**Crystals that contain iron: elastic constant C13, formation energy and mean nearest-neighbour distance**

The table below lists the elastic constant C13, formation energy and mean nearest-neighbour distance of 8 crystals that contain iron, all calculated with PET-OMat-S in UPET 0.3.1.

| crystal | C13 (GPa) | formation energy (eV/atom) | mean nearest-neighbour distance (Å) |
|---|---|---|---|
| Fe3Co4Ni2Sn3 (P-3m1) | 105 | −0.0181 | 2.5700 |
| NbZn2Fe (P4/mmm) | 104 | −0.0013 | 2.6582 |
| MnGa2Fe (P4/mmm) | 77 | −0.0977 | 2.6247 |
| Fe12SnPbBi2 (P-6m2) | 58 | 0.2568 | 2.5543 |
| CaFeCoP2 (I-4m2) | 51 | −0.8675 | 2.3716 |
| Ga2FeS4 (P-42m) | 35 | −0.5493 | 2.3158 |
| FeNi4S8 (R-3m) | 33 | −0.2277 | 2.2808 |
| La2FeCoSi2 (P-4m2) | 28 | −0.6332 | 2.5673 |

- A higher elastic constant C13 mostly comes with a higher formation energy in this table, though not in every case.
- Exceptions exist. For Fe3Co4Ni2Sn3, the elastic constant C13 is 105 GPa and the formation energy −0.0181 eV/atom, for Fe12SnPbBi2 they are 58 GPa and 0.2568 eV/atom, so the elastic constant C13 of Fe3Co4Ni2Sn3 is higher while its formation energy is lower.
- Splitting the table, the 3 entries that contain cobalt come out at a mean formation energy of −0.5063 eV/atom, compared with −0.1238 eV/atom for the remainder.
- For formation energy, the extremes are Fe12SnPbBi2 (0.2568 eV/atom), with the highest value, and CaFeCoP2 (−0.8675 eV/atom), with the lowest value.